Point defects in crystals that contain arsenic: calculated distance to the site's neighbours, change in volume per atom and substitution energy

Using UPET, we computed the distance to the site's neighbours, change in volume per atom and substitution energy of 11 point defects in crystals that contain arsenic at the PET-OMat-S level. The results are listed in the table.

```
crystal	crystal structure	defect	mean distance to neighbours (Å)	change in volume (%)	substitution energy (eV)
TaAs	I4_1md	Pb-doped, cell of 36 atoms	2.7687	1.581	3.251
GaAs	zinc blende	Ta-doped, cell of 32 atoms	2.5150	1.212	2.224
Al3GaIn3As7	R3m	S-doped, cell of 42 atoms	2.5584	0.036	-0.110
LiRh2As	Heusler	Ag-doped, cell of 32 atoms	2.6334	1.595	1.771
TaSiAs	P4/nmm	Nb-doped, cell of 24 atoms	2.7092	0.095	-0.261
BAs	zinc blende	Hg-doped, cell of 32 atoms	2.4587	5.484	2.987
B2AsN	P-4m2	Te-doped, cell of 32 atoms	2.1494	2.614	3.163
Al5SbAs4	R3m	Si-doped, cell of 40 atoms	2.5114	-0.249	1.407
AlInSbAs	R3m	Se-doped, cell of 28 atoms	2.7525	1.075	-0.114
GaAlAs2	I-4m2	Ge-doped, cell of 32 atoms	2.4424	0.251	1.257
AlGa3As2N2	P3m1	Se-doped, cell of 32 atoms	2.4694	0.518	-0.632
```

The substitution energy and the change in volume per atom are positively correlated: where the substitution energy is higher, the change in volume per atom is usually larger too. For Si-doped Al5SbAs4 and Se-doped AlGa3As2N2 the trend is reversed: Si-doped Al5SbAs4 has the higher substitution energy of the two (1.407 eV against -0.632 eV), while its change in volume per atom is smaller (-0.249 % against 0.518 %). The substitution energy ranges from -0.632 eV for Se-doped AlGa3As2N2 to 3.251 eV for Pb-doped TaAs. The defects are neutral, and their energies refer to atoms exchanged with the pure elements.